This section reports bulk modulus, lattice parameter b and mean nearest-neighbour distance of 14 crystals of space group P-1, computed with SevenNet-0+D3(BJ) in SevenNet.

| crystal | bulk modulus (GPa) | b (Å) | mean nearest-neighbour distance (Å) |
|---|---|---|---|
| CuSiH12N2O6 | 48 | 5.1479 | 1.088 |
| CuPbH12N2O6 | 37 | 5.6694 | 1.111 |
| Y2TaNbO8 | 172 | 5.8111 | 2.027 |
| PH2C8SF3 | 17 | 5.9380 | 1.348 |
| Mg10ZnCdO12 | 147 | 6.0351 | 2.100 |
| SbI3F8 | 8 | 6.2639 | 2.009 |
| SbI3Cl2F6 | 9 | 6.2843 | 2.096 |
| LiAgAu2Cl8 | 15 | 6.4649 | 2.373 |
| Sn3Se4S2 | 32 | 6.5513 | 2.650 |
| LiAgAu2Br8 | 18 | 6.6981 | 2.525 |
| TaBi3O7 | 100 | 6.8522 | 2.106 |
| Bi3AsO7 | 93 | 6.9467 | 2.011 |
| HfTiCl8 | 13 | 7.1410 | 2.325 |
| LiAgAu2I8 | 20 | 7.1844 | 2.732 |

There is a tendency for the lattice parameter b to be larger in crystals whose mean nearest-neighbour distance is larger, with some exceptions. The tendency does not hold for LiAgAu2Cl8 compared with Bi3AsO7. With a larger mean nearest-neighbour distance (2.373 Å, against 2.011 Å for Bi3AsO7), LiAgAu2Cl8 has a smaller lattice parameter b, 6.4649 Å against 6.9467 Å. Averaged over the 3 crystals that contain hydrogen, the lattice parameter b is 5.5851 Å, against 6.5666 Å for the remaining crystals.